The following table holds volume per atom, minimum optical phonon frequency and maximum zone-centre phonon frequency without LO shift of 16 crystals of two elements, as computed with AM05 in SIESTA.

| crystal | volume per atom (Å³) | min. optical phonon at Γ (cm⁻¹) | max. phonon at Γ, no LO shift (cm⁻¹) |
|---|---|---|---|
| InSb (wurtzite) | 35.404 | 31.4 | 179.30 |
| InAs (wurtzite) | 28.872 | 40.7 | 215.02 |
| SiSn (P-3m1) | 27.283 | 43.0 | 456.22 |
| NaSn3 (Cu3Au type) | 26.041 | 49.8 | 172.50 |
| NaIn2 (P6/mmm) | 25.913 | 35.4 | 149.02 |
| AlAs (wurtzite) | 23.330 | 69.7 | 357.09 |
| SiGe7 (P-43m) | 22.997 | 68.0 | 380.93 |
| Mg2Si (antifluorite) | 21.414 | 277.3 | 284.94 |
| NaGa4 (I4/mmm) | 19.804 | 48.8 | 256.57 |
| CuCl (wurtzite) | 19.172 | 31.2 | 263.00 |
| CoBi (NiAs type) | 18.302 | 111.2 | 239.26 |
| TiMo (Cmmm) | 15.485 | 177.4 | 240.13 |
| VW3 (Cmmm) | 15.093 | 99.1 | 278.41 |
| WSi (WC type) | 14.589 | 331.2 | 417.49 |
| AlPt2 (I4/mmm) | 14.333 | 81.1 | 358.35 |
| Fe3Ni (Cu3Au type) | 10.444 | 225.8 | 315.79 |

Among these crystals, InSb shows the largest volume per atom (35.404 Å³), while Fe3Ni shows the smallest (10.444 Å³). The table shows the minimum optical phonon frequency mostly running against the volume per atom: larger volume per atom, lower minimum optical phonon frequency. Compare NaSn3 with CuCl: the volume per atom of NaSn3 is larger (26.041 Å³ against 19.172 Å³), and still its minimum optical phonon frequency is higher, at 49.8 cm⁻¹ against 31.2 cm⁻¹. Among these crystals, 3 contain indium. Their volume per atom averages 30.063 Å³, while the rest average 19.099 Å³.